## Table of band gaps for crystals of space group P1

Calculated band gaps are given for 12 crystals of space group P1. The calculations used LAK and were run in VASP. Geometry relaxation had been carried out with PBEsol and was not repeated here. Mean atomic masses follow from the formula of each crystal and are not results of the calculations.

| crystal | band gap (eV) | mean atomic mass (u) |
|---|---|---|
| Li6Sb2Se3S3 | 2.383 | 44.2 |
| ZrHfW2N4O4 | 1.254 | 63.1 |
| KBa2Na3Sn2O8 | 2.057 | 46.8 |
| Cd4AsPCl2 | 0.809 | 78.3 |
| YSc2InN4 | 1.387 | 43.7 |
| AlGaIn2N4 | 1.248 | 47.8 |
| Al4Co2CuPt | 0.000 | 60.6 |
| SiO2 | 6.279 | 20.0 |
| K3Ba2NaSn2O8 | 2.123 | 48.8 |
| Ga2Ag2SeS3 | 0.000 | 66.3 |
| YScTa2O8 | 3.959 | 52.0 |
| ScInSiGeO7 | 4.182 | 33.9 |

Crystals with a larger band gap tend to have a lower mean atomic mass, though not in every case. YScTa2O8 and YSc2InN4 do not follow this tendency. YScTa2O8 has the larger band gap (3.959 eV against 1.387 eV), but its mean atomic mass (52.0 u) is higher than that of YSc2InN4 (43.7 u). A mean band gap of 3.309 eV is found for the 6 crystals that contain oxygen, and one of 0.971 eV for the rest.